The following table gives 9 crystals that contain silver together with their elastic constant C13 and minimum optical phonon frequency, as obtained from MACE-MPA-0 calculations run in MACE.

```
crystal,C13 (GPa),min. optical phonon at Γ (cm⁻¹)
Cd2AgAuSb2 (R3m),57.41,20.61
AgGaS2 (I-42d),49.29,42.01
AlAgSnTe4 (I-4),21.39,39.65
AlAg2BS4 (I-4),60.11,42.93
InAg6Sn (P-6m2),48.71,54.29
Cu2Ag3AuSn2 (R3m),68.00,18.00
Sc2CuAgO4 (P-6m2),80.14,36.85
Ni3Ag3Sb2 (P4mm),78.47,41.83
LaAgTeO (P3m1),30.14,30.73
```

The elastic constant C13 is highest for Sc2CuAgO4 (80.14 GPa) and lowest for AlAgSnTe4 (21.39 GPa). In this table the elastic constant C13 and the minimum optical phonon frequency show no clear relation to each other.